How crystals of space group Cmcm compare in band gaps

What follows are the calculated band gaps of 6 crystals of space group Cmcm. The method was PBEsol, and the program was VASP. The atomic positions and cells come from an earlier relaxation with r2SCAN. The mean atomic mass comes from the formula alone, not from the calculations.

| crystal | mean atomic mass (u) | band gap (eV) |
|---|---|---|
| Au2SiP2 | 97 | 0.000 |
| Sc3AlGaN5 | 30 | 0.275 |
| AgCl | 72 | 0.300 |
| SrLuCuS3 | 70 | 1.209 |
| CaTiO3 | 27 | 2.077 |
| NaBF4 | 18 | 8.180 |

The band gap spans a range from 0.000 eV for Au2SiP2 to 8.180 eV for NaBF4. As a rule, the mean atomic mass is lower where the band gap is larger. The tendency does not hold for AgCl and Sc3AlGaN5. Of the two, AgCl has the larger band gap, at 0.300 eV compared with 0.275 eV. But its mean atomic mass of 72 u is higher than the 30 u of Sc3AlGaN5.